### Volume per atom, minimum direct gap and effective electron mass of crystals of three elements from calculation

The volume per atom, minimum direct gap and effective electron mass in this table belong to 12 crystals of three elements and result from calculations with revPBE+D3(BJ) in Quantum ESPRESSO 7.5.

| crystal | volume per atom (Å³) | minimum direct gap (eV) | electron mass (mₑ) |
|---|---|---|---|
| LaAlO3 (cubic perovskite) | 10.82 | 3.71 | 0.56 |
| CdPbI4 (P3m1) | 37.66 | 2.29 | 0.50 |
| K3Ca2Cl7 (I4/mmm) | 31.20 | 5.29 | 0.48 |
| SiGeO4 (Cmmm) | 8.67 | 3.10 | 0.35 |
| KBiO2 (P4mm) | 17.26 | 1.09 | 0.32 |
| MgZnO2 (R-3m) | 9.56 | 2.39 | 0.29 |
| MgGeO3 (P4mm) | 11.34 | 2.61 | 0.25 |
| GaB3P4 (P-43m) | 13.15 | 0.31 | 0.23 |
| BeHgS2 (R3m) | 18.75 | 0.87 | 0.15 |
| InAlN2 (R3m) | 12.81 | 0.88 | 0.14 |
| MgHgS2 (R3m) | 23.65 | 0.93 | 0.13 |
| GaInN2 (P3m1) | 13.44 | 0.39 | 0.06 |

LaAlO3 has the largest effective electron mass in the table, 0.56 mₑ, and GaInN2 has the smallest, 0.06 mₑ. In general, a larger effective electron mass goes with a larger minimum direct gap in this table. Compare GaB3P4 and MgHgS2: the effective electron mass is 0.23 mₑ for GaB3P4 and 0.13 mₑ for MgHgS2, while the minimum direct gap is 0.31 eV and 0.93 eV. So GaB3P4 has the larger effective electron mass but a smaller minimum direct gap. CdPbI4 likewise departs from the pattern when you set it beside SiGeO4. Its effective electron mass is larger (0.50 mₑ versus 0.35 mₑ), but its minimum direct gap is smaller, with 2.29 eV against 3.10 eV.